Calculated lattice parameter a and effective electron mass of crystals of space group Pmm2 that contain oxygen

This table holds calculated lattice parameter a and effective electron mass for 6 crystals of space group Pmm2 that contain oxygen. I ran the calculations in the unnamed plane-wave code at the PBEsol level. Calculations of this kind do not show whether all of these crystals can be made, and some of them exist only on paper.

| crystal | a (Å) | electron mass (mₑ) |
|---|---|---|
| BaCaTi2O6 | 3.879 | 0.7 |
| BaTi2PbO6 | 3.921 | 0.7 |
| ZrSnPb2O6 | 4.123 | 0.3 |
| Ca2ZrSnO6 | 4.062 | 0.4 |
| Sr2ZrSnO6 | 4.113 | 0.4 |
| Zr4TiSn3O16 | 3.195 | 0.6 |

I find that a larger effective electron mass usually goes with a smaller lattice parameter a here. I note BaTi2PbO6 and Zr4TiSn3O16 as one departure from the rule. The effective electron mass of BaTi2PbO6 (0.7 mₑ) is larger than that of Zr4TiSn3O16 (0.6 mₑ), and still its lattice parameter a, 3.921 Å, is larger than 3.195 Å. Separating out the 3 crystals that contain titanium gives a mean effective electron mass of 0.7 mₑ for them and 0.4 mₑ for the rest.